The following table gives calculated values for 6 sodium-doped crystals that contain silicon: the gap between filled and empty levels, distance to the site's neighbours and maximum atomic spin moment, obtained with r2SCAN in the unnamed plane-wave code.

```
crystal	crystal structure	defect	gap between filled and empty levels (eV)	mean distance to neighbours (Å)	max. spin moment of an atom (μB)
BaSi2	Pnma	Na-doped, cell of 24 atoms	0.12	2.981	0.158
SiGe	zinc blende	Na-doped, cell of 54 atoms	0.00	2.770	0.154
MgSiN2	Pna2_1	Na-doped, cell of 32 atoms	0.07	2.294	0.279
SiO2	P3_221	Na-doped, cell of 27 atoms	1.65	2.254	0.404
SiC	P6_3mc	Na-doped, cell of 32 atoms	0.00	2.223	0.203
Si3N4	P31c	Na-doped, cell of 56 atoms	0.19	2.077	0.524
```

There is a general trend in the table. When the distance to the site's neighbours is larger, the maximum atomic spin moment is in most cases smaller. The trend does not hold for Na-doped BaSi2 and Na-doped SiGe. Although Na-doped BaSi2 has the larger distance to the site's neighbours, 2.981 Å compared with 2.770 Å, its maximum atomic spin moment of 0.158 μB is larger than that of Na-doped SiGe, 0.154 μB. With 0.524 μB, the maximum atomic spin moment of Na-doped Si3N4 is the largest in the table. The maximum atomic spin moment of Na-doped SiGe, 0.154 μB, is the smallest.